We calculated the volume per atom, lattice parameter c and lattice parameter b of 10 crystals of space group Amm2 that contain phosphorus. The method was WC. The calculations ran in GPAW. The mean atomic mass was not calculated. It is taken from the formula.

| crystal | volume per atom (Å³) | c (Å) | b (Å) | mean atomic mass (u) |
|---|---|---|---|---|
| Al4AsP3 | 21.08 | 11.042 | 7.8139 | 34.5 |
| Al4SbP3 | 22.44 | 11.278 | 7.9862 | 40.3 |
| Al2GaInP4 | 21.64 | 11.120 | 7.8967 | 45.3 |
| Al4As3P | 22.29 | 11.254 | 7.9618 | 45.5 |
| Ga4SbP3 | 22.45 | 11.281 | 7.9846 | 61.7 |
| AlGaIn2AsP3 | 23.43 | 11.465 | 8.0723 | 61.8 |
| Ga4As3P | 22.38 | 11.267 | 7.9728 | 66.8 |
| Ga2In2AsP3 | 23.49 | 11.498 | 8.0737 | 67.1 |
| In4AsP3 | 25.95 | 11.833 | 8.3761 | 78.4 |
| In4SbP3 | 27.48 | 12.079 | 8.5446 | 84.2 |

The volume per atom ranges from 21.08 Å³ for Al4AsP3 to 27.48 Å³ for In4SbP3. Rank the crystals by lattice parameter c. The ranking by volume per atom is identical. The volume per atom rises steadily in the series Al4SbP3 22.44 Å³, Ga4SbP3 22.45 Å³, In4SbP3 27.48 Å³. Here one element is replaced by heavier members of its group.